The table lists the maximum atomic spin moment and gap between filled and empty levels of 6 point defects in crystals that contain antimony. The values were calculated with LDA in SIESTA. The calculations used structures relaxed beforehand with r2SCAN.

| crystal | crystal structure | defect | max. spin moment of an atom (μB) | gap between filled and empty levels (eV) |
|---|---|---|---|---|
| SrZnSbF | P4/nmm | Zn interstitial, cell of 33 atoms | 0.0 | 0.000 |
| AlGa5Sb6 | P3m1 | Ga vacancy (site 1 of 5), cell of 35 atoms | 0.2 | 0.000 |
| CaSb2O6 | P-31m | 16.7% N | 0.8 | 0.684 |
| Ga2SbAs | P3m1 | Sb-on-Ga antisite (next to 1 As and 3 Sb), cell of 36 atoms | 0.0 | 0.000 |
| BaMn2Sb2 | I4/mmm | H interstitial, cell of 26 atoms | 3.8 | 0.102 |
| Mg2InSbN4 | Pmn2_1 | Na-doped, cell of 64 atoms | 0.5 | 0.000 |

The table shows a tendency. The larger the maximum atomic spin moment, the larger the gap between filled and empty levels, in most cases. Compare the H interstitial in BaMn2Sb2 and CaSb2O6 with 16.7% N. The maximum atomic spin moment is 3.8 μB for the H interstitial in BaMn2Sb2 and 0.8 μB for CaSb2O6 with 16.7% N. The gap between filled and empty levels is 0.102 eV for the H interstitial in BaMn2Sb2 and 0.684 eV for CaSb2O6 with 16.7% N. So the H interstitial in BaMn2Sb2 has the larger maximum atomic spin moment but the smaller gap between filled and empty levels.